Here are calculated values for 10 crystals that contain niobium, covering volume per atom and formation energy, obtained with PBEsol using VASP 6.6.1. The mean atomic mass is included for reference and follows from the formula, not from any calculation.

```
crystal         structure  volume per atom (Å³)  formation energy (eV/atom)  mean atomic mass (u)
Hf2NbGeO8            C2/m                10.244                     -2.7499                 54.21
Ta3Nb5N8            P-6m2                10.649                     -1.3725                 69.96
HfTi2NbSi8           Amm2                14.579                     -0.6245                 49.32
Ti2TaNbSi8           Amm2                14.263                     -0.5541                 49.52
Nb4ZnAl6Ag2Si3       Pmm2                15.475                     -0.3234                 56.18
Nb4Zn3Ga6Si3         Pmm2                14.900                     -0.3168                 66.90
Ti3NbCo12            Cmmm                11.068                     -0.2750                 58.98
ScTaNb2Mn2           Imm2                15.867                     -0.0242                 86.93
Nb7Cu6               R-3m                14.662                      0.0241                 79.36
NbSiGe2Sn2C2         P3m1                18.718                      0.5608                 65.96
```

Looking at the formation energy, the extremes are NbSiGe2Sn2C2 at 0.5608 eV/atom and Hf2NbGeO8 at -2.7499 eV/atom. On the whole, a larger volume per atom goes along with a higher formation energy in this set. This does not hold for HfTi2NbSi8 and Ti3NbCo12: the volume per atom of HfTi2NbSi8 is larger (14.579 Å³ compared with 11.068 Å³), but its formation energy is lower, -0.6245 eV/atom against -0.2750 eV/atom.